Change in volume per atom and density of states near the Fermi level of point defects in crystals that contain aluminium

Below are the change in volume per atom and density of states near the Fermi level of 15 point defects in crystals that contain aluminium. We calculated them with PBEsol, using Quantum ESPRESSO.

\begin{tabular}{lrrrr}
\hline
crystal & crystal structure & defect & change in volume (\%) & DOS within 0.4 eV of the Fermi level (states/eV per atom) \\
\hline
Li3Al2 & R-3m & 25\% Zn & -2.3 & 0.24 \\
AlMoB & Cmcm & Mn-doped, cell of 30 atoms & -1.2 & 0.31 \\
Ti2AlC & P6\_3/mmc & 25\% Ge & -1.2 & 0.38 \\
Al2Au & antifluorite & Pd-doped, cell of 24 atoms & -0.7 & 0.31 \\
AlRu & CsCl type & Si-doped, cell of 32 atoms & -0.6 & 0.69 \\
Ti8Al4CN3 & P-3m1 & 25\% Ga & -0.4 & 0.43 \\
NbAl2Ru & I-4m2 & Pt-doped, cell of 32 atoms & 0.6 & 0.54 \\
LaScAl4 & Pmma & Cd-doped, cell of 24 atoms & 1.0 & 0.60 \\
Ti2AlCu & Cmmm & 6.25\% Zr & 1.4 & 0.96 \\
Al8CdCu3 & Cmmm & Ag-doped, cell of 24 atoms & 1.9 & 0.27 \\
TiNbAlC & P-3m1 & 25\% Hf & 2.3 & 0.35 \\
Ti2AlN & P6\_3/mmc & S-doped, cell of 32 atoms & 3.0 & 0.45 \\
AlPd & CsCl type & Y-doped, cell of 32 atoms & 3.1 & 0.31 \\
Al2CoIr & P4/mmm & 25\% Au & 4.5 & 0.39 \\
Al2Ni & CdI2 type & 25\% Cd & 6.5 & 0.48 \\
\hline
\end{tabular}

The density of states near the Fermi level ranges from 0.24 states/eV per atom for Li3Al2 with 25% Zn to 0.96 states/eV per atom for Ti2AlCu with 6.25% Zr. Sorting by change in volume per atom does not sort by density of states near the Fermi level. In this set they seem unrelated.